# Calculated maximum atomic spin moment and gap between filled and empty levels for a set of point defects in crystals that contain sulfur

The following table reports calculated values of the maximum atomic spin moment and gap between filled and empty levels for 12 point defects in crystals that contain sulfur, obtained at the mBJ level in VASP 6.6.1. The structures had been optimised beforehand with PBEsol, a different method from that of the present calculations.

| crystal | crystal structure | defect | max. spin moment of an atom (μB) | gap between filled and empty levels (eV) |
|---|---|---|---|---|
| MgSO4 | Pnma | 6.25% N | 0.61 | 4.700 |
| CdZnS2 | P3m1 | Bi-doped, cell of 36 atoms | 0.49 | 0.000 |
| LiHS | Pmc2_1 | H vacancy (site 2 of 2), cell of 23 atoms | 0.48 | 2.061 |
| Zn4SeS3 | Pmm2 | Bi-doped, cell of 32 atoms | 0.48 | 0.710 |
| MgCd2S3 | P3m1 | As-doped, cell of 24 atoms | 0.39 | 0.000 |
| Mg8SeS7 | P3m1 | 4.76% P | 0.37 | 0.000 |
| MgZn2CdS4 | Amm2 | Bi-doped, cell of 32 atoms | 0.37 | 1.129 |
| CsHSO4 | P2_1/c | F-doped, cell of 28 atoms | 0.34 | 4.975 |
| Zn2SeS | R3m | Sb-doped, cell of 28 atoms | 0.32 | 0.921 |
| ZnS | zinc blende | H interstitial, cell of 33 atoms | 0.31 | 1.490 |
| Zn3HgSe2S2 | Amm2 | 12.5% Sb | 0.26 | 0.016 |
| Mg3ZnS4 | Cmmm | Zn vacancy, cell of 31 atoms | 0.22 | 0.000 |

Of the crystals in the table, MgSO4 with 6.25% N has the largest maximum atomic spin moment, at 0.61 μB, while the Zn vacancy in Mg3ZnS4 has the smallest, at 0.22 μB. No consistent connection between the maximum atomic spin moment and the gap between filled and empty levels emerges from these data.